## Films with (110) faces: calculated mean nearest-neighbour distance and surface energy

The following table summarises calculated mean nearest-neighbour distance and surface energy for 13 films with (110) faces, obtained with SevenNet-l3i5 in SevenNet.

```
crystal       crystal structure    film  mean nearest-neighbour distance (Å)  surface energy (J/m²)
SiSn3(110)                I-42d   5.6 Å                               2.8703                   0.22
ScZn(110)             CsCl type   7.0 Å                               2.8255                   0.89
CuI(110)            zinc blende   6.3 Å                               2.5711                   0.06
CrAlMo(110)                I4mm  10.8 Å                               2.5519                   1.94
TiTaSi4(110)               F222   8.3 Å                               2.4946                   2.29
Al2Cu(110)         antifluorite  10.1 Å                               2.4940                   1.21
TiCo(110)             CsCl type   4.2 Å                               2.4754                   1.52
TiSiGe(110)                F222   6.4 Å                               2.4710                   1.54
MnCo2Si(110)            Heusler   3.9 Å                               2.3985                   1.92
CdO(110)              rock salt  10.1 Å                               2.2998                   1.14
ZrN(110)              rock salt  14.5 Å                               2.2623                   2.25
SnO2(110)                rutile  10.2 Å                               2.0528                   1.05
ZnHgO2(110)                Cmmm  18.3 Å                               2.0372                   0.21
```

Within this set, the mean nearest-neighbour distance of a crystal gives little indication of its surface energy.